The following values of maximum shift of a host atom, defect formation energy, outward shift of the neighbours and maximum gap near the Fermi level for 16 point defects in crystals that contain selenium are calculated, not measured. The calculations used r2SCAN as implemented in the unnamed code.

```
crystal	crystal structure	defect	max. shift of a host atom (Å)	defect formation energy (eV)	mean outward shift of neighbours (Å)	max. gap near the Fermi level (eV)
ZnCd6Se3S4	R3m	Se vacancy (site 3 of 3), cell of 41 atoms	0.5	2.9	-0.507	1.2
Cd2SeS	P-4m2	Se vacancy, cell of 31 atoms	0.5	3.2	-0.462	1.8
Cd4HgTe4Se	Imm2	Te vacancy (next to 4 Cd), cell of 29 atoms	0.8	2.8	-0.359	1.1
Cd3Se2S	Cm	Se vacancy (site 3 of 4), cell of 35 atoms	0.7	2.9	-0.316	1.7
Zn5Se2S3	R3m	S vacancy (site 2 of 3), cell of 29 atoms	0.5	4.2	-0.222	1.8
MgZnSeS	P3m1	Se vacancy (next to 1 Mg and 3 Zn), cell of 47 atoms	0.8	4.1	-0.184	1.6
Tl3AsSe3	R3m	Se vacancy, cell of 27 atoms	0.5	1.6	-0.145	0.5
MgCdSeS	P3m1	S-on-Se antisite, cell of 36 atoms	0.1	-0.3	-0.086	2.0
Ge2SnTe2Se	Cm	Ge-on-Sn antisite, cell of 24 atoms	0.1	0.5	-0.077	0.6
Ca3SnSe4	Pmmm	Ca-on-Sn antisite, cell of 32 atoms	0.0	-3.9	-0.032	1.6
W4SeS7	–	S vacancy (site 3 of 3), sheet, cell of 35 atoms	0.1	3.2	-0.030	1.4
Mo5Te2Se8	–	Te-on-Se antisite (site 4 of 8), sheet, cell of 30 atoms	0.1	0.7	0.005	1.4
Sn2SeS3	–	Se-on-S antisite (site 1 of 3), sheet, cell of 36 atoms	0.0	0.2	0.006	1.3
Cd4SeS3	P3m1	Se-on-S antisite (site 1 of 3), cell of 32 atoms	0.1	0.2	0.077	1.3
Zn4TeSe2S	I-42m	Se-on-S antisite, cell of 32 atoms	0.1	0.3	0.087	1.9
ZnAlInSe4	I-4	In-on-Al antisite, cell of 35 atoms	0.2	0.9	0.186	2.0
```

In this table there is no clear relation between the maximum gap near the Fermi level and the outward shift of the neighbours. Among the 10 crystals that contain sulfur, the maximum gap near the Fermi level averages 1.6 eV. Among the remaining crystals it averages 1.2 eV. Defect energies are given for neutral defects, with atoms exchanged with the pure elements.